Below are the mean nearest-neighbour distance and band gap of 10 films that contain tin, each obtained from a PBE+D3 calculation in CP2K 2026.2.

```
crystal              crystal structure                     film  mean nearest-neighbour distance (Å)  band gap (eV)
Sr5Si5Ge3Sn2(11-20)                  –  11 Å, Sn at the surface                                 2.73          0.000
CuAuSnSb(10-10)                      –   8 Å, Sb at the surface                                 2.65          0.000
Ge2SnPb(11-20)                    P3m1                    6.7 Å                                 2.76          0.000
GeSnO4(010)                       Cmmm                   13.3 Å                                 1.96          0.648
SnO2(0001)                      P3_221                   10.4 Å                                 1.96          1.686
Si2GeSnC2(11-20)                  P3m1                    5.3 Å                                 1.98          0.000
Sn4P3(10-11)                      R-3m                    3.5 Å                                 2.69          0.000
CuAuSn2(010)                      Pnnm                   10.9 Å                                 2.68          0.000
InCuAuSn(10-10)                      –   8 Å, In at the surface                                 2.68          0.000
CuAgAuSn(10-10)                      –   8 Å, Ag at the surface                                 2.62          0.000
```

In most cases, the band gap is smaller where the mean nearest-neighbour distance is larger. For SnO2(0001) and Si2GeSnC2(11-20) the mean nearest-neighbour distance agrees closely (1.96 Å, 1.98 Å), while the band gap differs clearly (1.686 eV, 0.000 eV).